The table lists band gap, electron affinity and ionisation energy for 14 films that contain chlorine, calculated with PBEsol in GPAW. Before the calculations, each structure was relaxed using PBE.

```
crystal          crystal structure                     film  band gap (eV)  electron affinity (eV)  ionisation energy (eV)
CsClO3(100)                 Pmn2_1                    6.6 Å          5.243                   1.052                    6.29
KCl(110)                 CsCl type                   16.3 Å          4.226                   1.359                    5.58
BaCl2(110)                fluorite                   15.5 Å          4.755                   1.423                    6.18
LiYNCl(11-20)                  R3m                    3.5 Å          2.069                   1.627                    3.70
LiCl(10-10)                      –  14 Å, Cl at the surface          5.665                   1.817                    7.48
Li4BrCl3(10-10)                  –  14 Å, Br at the surface          4.721                   2.108                    6.83
Li4ICl3(10-10)                   –   14 Å, I at the surface          3.383                   2.326                    5.71
TlCl(001)                rock salt                   16.3 Å          2.532                   2.965                    5.50
Tl2Ag2AsCl(100)             Pmn2_1                    4.6 Å          1.226                   3.407                    4.63
Cd2P3Cl(001)                  C2/c                    3.8 Å          1.572                   3.429                    5.00
CuCl(10-10)               wurtzite                   10.0 Å          1.160                   3.794                    4.95
CsRbPtCl6(110)               F-43m                    3.7 Å          2.197                   4.257                    6.45
LiAg3Cl4(100)                 C2/m                   12.8 Å          1.629                   4.472                    6.10
Rb2TiCl6(111)                Fm-3m                   17.7 Å          2.184                   4.516                    6.70
```

As a rule, the entries with higher ionisation energies also show larger band gaps. Compare Rb2TiCl6(111) with KCl(110): ionisation energy 6.70 eV and 5.58 eV, band gap 2.184 eV and 4.226 eV. Here the higher ionisation energy comes with the smaller band gap. Li4BrCl3(10-10): ionisation energy 6.83 eV, band gap 4.721 eV. Rb2TiCl6(111): ionisation energy 6.70 eV, band gap 2.184 eV. Close in ionisation energy, far apart in band gap. The ionisation energy ranges from 3.70 eV for LiYNCl(11-20) to 7.48 eV for LiCl(10-10).